## Computed mean nearest-neighbour distance and net spin moment per atom of selected crystals that contain tungsten

We calculated the mean nearest-neighbour distance and net spin moment per atom of 7 crystals that contain tungsten with PBEsol in the unnamed plane-wave code, and the table summarizes the results.

| crystal | mean nearest-neighbour distance (Å) | net moment per atom (μB) |
|---|---|---|
| Mn2Co4WMoP4 (Pm) | 2.26 | 0.5 |
| HfVW2O8 (P2/m) | 1.97 | 0.4 |
| V3WO8 (C2/m) | 1.93 | 0.4 |
| TiNbCo8W2 (R3m) | 2.43 | 0.3 |
| CoW7 (C2/m) | 2.69 | 0.2 |
| Ti2VWO8 (Cm) | 1.86 | 0.2 |
| Na2Cu2WO6 (C2/m) | 2.00 | 0.0 |

Looking at the mean nearest-neighbour distance column, the largest value is 2.69 Å for CoW7 and the smallest is 1.86 Å for Ti2VWO8. In this table there is no clear relation between the net spin moment per atom and the mean nearest-neighbour distance.